## Summary of computed net spin moment per atom and volume per atom for crystals that contain calcium

Listed below are the net spin moment per atom and volume per atom of 8 crystals that contain calcium, each computed at the PBE level with Quantum ESPRESSO 7.5.

```
crystal,structure,net moment per atom (μB),volume per atom (Å³)
CaFe2PbO6,P4/mmm,0.7,11.301
CaRu2PbO6,I-42m,0.3,12.161
CaZrRuPbO6,F-43m,0.2,13.235
Ca2CoReO6,I4/m,0.2,11.736
SrCaZrFeO6,F-43m,0.2,12.223
Ca2TiRuO6,I4/m,0.2,11.571
CaOsTeO2,P4/mmm,0.0,18.533
CaFeSO,Cmc2_1,0.0,16.855
```

With 18.533 Å³, CaOsTeO2 showed the largest volume per atom of all entries. At the other end, the volume per atom of CaFe2PbO6 was 11.301 Å³. On the whole, the volume per atom and the net spin moment per atom moved in opposite directions: crystals whose volume per atom was larger mostly had a smaller net spin moment per atom. Compared with Ca2TiRuO6, CaRu2PbO6 had a larger volume per atom (12.161 Å³ against 11.571 Å³) but a larger net spin moment per atom (0.3 μB against 0.2 μB), contrary to the trend.